Calculated work function and maximum atomic spin moment of films with (001) faces

This table gives work function and maximum atomic spin moment for 13 films with (001) faces, all values calculated with r2SCAN in VASP 6.6.1. The calculations use structures relaxed earlier with PBEsol.

```
crystal       crystal structure                    film  work function (eV)  max. spin moment of an atom (μB)
MnCu2Sn(001)               Cmcm                   6.5 Å                4.41                             4.110
CrF2(001)                P2_1/c                   4.7 Å                4.95                             3.767
CrSb2(001)                 Pnnm                   7.8 Å                4.44                             3.744
MnCo(001)                     –  8 Å, Mn at the surface                4.59                             3.489
Fe2CoPt(001)               Cmcm                   4.1 Å                4.81                             3.275
MnS2(001)                  Pa-3                  10.9 Å                4.64                             3.218
FeNi(001)                  C2/m                  17.0 Å                4.14                             3.111
FeCo(001)                  P2/c                   3.4 Å                4.22                             3.034
Fe2Co(001)                 Fmmm                  11.9 Å                5.01                             2.855
CoNi(001)                 Fd-3m                   6.9 Å                4.67                             2.015
Co4Ni(001)                 Immm                   6.1 Å                4.50                             1.955
CoCu2(001)               I4/mmm                  22.0 Å                4.54                             1.851
NiPd(001)                     –  9 Å, Pd at the surface                4.70                             0.974
```

- NiPd(001) has the smallest maximum atomic spin moment (0.974 μB), and MnCu2Sn(001) the largest (4.110 μB).
- Across the table, maximum atomic spin moment does not follow work function in any evident way.
- The mean maximum atomic spin moment is 2.014 μB for the 4 crystals that contain nickel and 3.260 μB for the remainder.